### Data brief: change in volume per atom and distance to the site's neighbours of point defects in crystals that contain hafnium

The table lists the change in volume per atom and distance to the site's neighbours of 12 point defects in crystals that contain hafnium, calculated with rev-vdW-DF2 in VASP.

```json
[
  {"crystal": "ZrHfTeSe3", "crystal structure": "P3m1", "defect": "Bi-doped, cell of 24 atoms", "change in volume (%)": -0.520, "mean distance to neighbours (Å)": 3.0714},
  {"crystal": "HfSnSe4", "crystal structure": "P-3m1", "defect": "Cl-doped, cell of 24 atoms", "change in volume (%)": 0.346, "mean distance to neighbours (Å)": 2.8097},
  {"crystal": "Hf2TaSe6", "crystal structure": "P-3m1", "defect": "Cl-doped, cell of 36 atoms", "change in volume (%)": 0.806, "mean distance to neighbours (Å)": 2.7671},
  {"crystal": "Hf2PtSe4S2", "crystal structure": "P3m1", "defect": "Bi-doped, cell of 36 atoms", "change in volume (%)": 3.113, "mean distance to neighbours (Å)": 2.7654},
  {"crystal": "ZrHfS4", "crystal structure": "C2/m", "defect": "16.7% Bi", "change in volume (%)": 0.803, "mean distance to neighbours (Å)": 2.7628},
  {"crystal": "Zr2HfSe6", "crystal structure": "P-31m", "defect": "Sn-doped, cell of 27 atoms", "change in volume (%)": 0.635, "mean distance to neighbours (Å)": 2.7518},
  {"crystal": "HfPtSe4", "crystal structure": "P-3m1", "defect": "Br-doped, cell of 24 atoms", "change in volume (%)": 0.380, "mean distance to neighbours (Å)": 2.6511},
  {"crystal": "HfSe2", "crystal structure": "CdI2 type", "defect": "11.1% Ga", "change in volume (%)": -1.379, "mean distance to neighbours (Å)": 2.6478},
  {"crystal": "Hf2TiS6", "crystal structure": "P-3m1", "defect": "25% In", "change in volume (%)": 0.215, "mean distance to neighbours (Å)": 2.5997},
  {"crystal": "HfTiSe4", "crystal structure": "P-3m1", "defect": "6.25% As", "change in volume (%)": -0.829, "mean distance to neighbours (Å)": 2.5664},
  {"crystal": "ZrHf3Se8", "crystal structure": "P2/m", "defect": "P-doped, cell of 24 atoms", "change in volume (%)": -1.887, "mean distance to neighbours (Å)": 2.5369},
  {"crystal": "ZrHfSe2S2", "crystal structure": "P-3m1", "defect": "V-doped, cell of 24 atoms", "change in volume (%)": -3.194, "mean distance to neighbours (Å)": 2.4547}
]
```

Bi-doped ZrHfTeSe3 had the largest distance to the site's neighbours, at 3.0714 Å, and V-doped ZrHfSe2S2 the smallest, at 2.4547 Å. Where the distance to the site's neighbours was larger, the change in volume per atom was usually larger too. Bi-doped ZrHfTeSe3 (distance to the site's neighbours 3.0714 Å, change in volume per atom −0.520 %) and ZrHfS4 with 16.7% Bi (distance to the site's neighbours 2.7628 Å, change in volume per atom 0.803 %) did not fit: the crystal with the larger distance to the site's neighbours had the smaller change in volume per atom.